None of the numbers below were measured. The work function and density of states near the Fermi level of these 8 films that contain cobalt were calculated with r2SCAN+rVV10 in VASP. For the geometry, an earlier relaxation with r2SCAN was used.

| crystal | crystal structure | film | work function (eV) | DOS within 0.2 eV of the Fermi level (states/eV per atom) |
|---|---|---|---|---|
| HfCoNiSi2(100) | P4/nmm | 7.4 Å | 4.704 | 0.70 |
| TiAl2CoNi2(010) | Amm2 | 8.1 Å | 4.669 | 0.72 |
| TiCoSiGe(100) | Pmn2_1 | 7.6 Å | 4.603 | 0.68 |
| TiCoSi4(010) | Amm2 | 6.9 Å | 4.692 | 0.38 |
| Al2CoNi(100) | P2_1 | 13.7 Å | 4.669 | 0.60 |
| CoNiSi2(010) | Pmc2_1 | 11.5 Å | 4.219 | 0.43 |
| CoWP(001) | Pnma | 10.0 Å | 4.392 | 0.57 |
| CoSi2(111) | fluorite | 18.4 Å | 5.301 | 0.46 |

Knowing the density of states near the Fermi level of a crystal here tells you little about its work function.